Defect formation energy and outward shift of the neighbours of point defects in crystals that contain nickel

Calculated defect formation energy and outward shift of the neighbours for 14 point defects in crystals that contain nickel. Method: PET-OMat-S. Code: UPET.

```
crystal	crystal structure	defect	defect formation energy (eV)	mean outward shift of neighbours (Å)
NiRu3	P-6m2	Ni vacancy, +1% biaxial strain in the (0001) plane, cell of 35 atoms	2.0	0.0
YNiBi	I-4m2	Y-on-Bi antisite, +2% biaxial strain in the (001) plane, cell of 24 atoms	2.4	-0.1
NiSi2	fluorite	Si-on-Ni antisite, cell of 24 atoms	2.3	0.1
Ni4CuAuSn2	R-3m	Ni-on-Sn antisite, cell of 32 atoms	1.1	-0.1
NiS2	Pa-3	Ni-on-S antisite, cell of 24 atoms	0.7	0.1
NiPdGe	P4/nmm	Ni-on-Ge antisite, cell of 24 atoms	2.0	0.0
CaNi4Si2Pb	P-6m2	Si-on-Pb antisite, cell of 32 atoms	-0.2	-0.2
CoNi3Si8	Pmmm	Ni vacancy (site 2 of 2), cell of 23 atoms	2.5	-0.1
Ni3RuSi8	Pm-3m	Si vacancy, cell of 23 atoms	1.6	0.0
Be4NiSi	F-43m	Be vacancy, cell of 23 atoms	0.2	-0.1
FeNiB2	I-4m2	Fe vacancy, cell of 31 atoms	1.9	0.0
NiS	NiAs type	S-on-Ni antisite, cell of 36 atoms	2.2	0.1
CoNi2RuGe4	Pm	Co vacancy (site 2 of 2), cell of 31 atoms	0.9	-0.1
HfAlNi	P-62m	Hf vacancy, cell of 26 atoms	3.0	-0.1
```

No clear link between defect formation energy and outward shift of the neighbours in this table. For defect formation energy, the Hf vacancy in HfAlNi is at the top with 3.0 eV and the Si-on-Pb antisite in CaNi4Si2Pb at the bottom with -0.2 eV. Defects: neutral. Energies: atoms exchanged with the pure elements.